Using PBE in VASP, we computed the maximum gap near the Fermi level, distance to the site's neighbours, substitution energy and change in volume per atom of 11 gallium-doped crystals that contain oxygen. The table summarizes these results.

\begin{tabular}{lrrrrrr}
\hline
crystal & crystal structure & defect & max. gap near the Fermi level (eV) & mean distance to neighbours (Å) & substitution energy (eV) & change in volume (\%) \\
\hline
Ba2HfTiO6 & Fm-3m & Ga-doped, cell of 40 atoms & 2.47 & 2.0855 & 7.2 & -0.967 \\
Zr2SiSnO8 & I-4m2 & Ga-doped, cell of 48 atoms & 3.27 & 1.8519 & 5.3 & 1.372 \\
ScZnInO4 & Imma & Ga-doped, cell of 28 atoms & 2.06 & 2.0659 & 4.2 & -1.393 \\
Al2O3 & R3m & Ga-doped, cell of 35 atoms & 3.72 & 1.9035 & 3.3 & 1.204 \\
Mg3ZnO4 & C2/m & Ga-doped, cell of 32 atoms & 2.62 & 2.1704 & 1.5 & 1.670 \\
ZnCdSnO4 & Pmma & Ga-doped, cell of 28 atoms & 0.75 & 2.0819 & 1.4 & -1.945 \\
SiGe2SnO8 & Cmm2 & Ga-doped, cell of 24 atoms & 1.63 & 1.9897 & 0.8 & 1.395 \\
Zn2SiSnO6 & R3 & Ga-doped, cell of 40 atoms & 1.87 & 2.0852 & 0.7 & 1.109 \\
MgZn2O3 & Cm & Ga-doped, cell of 36 atoms & 1.20 & 1.9105 & -0.1 & 0.683 \\
ScIn3O6 & R3 & Ga-doped, cell of 30 atoms & 2.06 & 2.0785 & -0.4 & -2.231 \\
MgZn3CdO5 & R3m & Ga-doped, cell of 40 atoms & 0.45 & 1.9016 & -1.8 & -1.182 \\
\hline
\end{tabular}

We observe a positive trend between the maximum gap near the Fermi level and the substitution energy. Exceptions may occur. The trend does not hold for Ga-doped ScIn3O6 and Ga-doped ZnCdSnO4. Ga-doped ScIn3O6 has a maximum gap near the Fermi level of 2.06 eV, which is larger than the 0.75 eV of Ga-doped ZnCdSnO4. Its substitution energy of -0.4 eV is still lower than the 1.4 eV of Ga-doped ZnCdSnO4.

The mean substitution energy is -0.1 eV over the 3 crystals that contain magnesium. It is 2.8 eV over the remaining crystals. The substitution energy spans from -1.8 eV for Ga-doped MgZn3CdO5 to 7.2 eV for Ga-doped Ba2HfTiO6. The pure elements serve as the source and sink of atoms for each defect energy. All defects are neutral.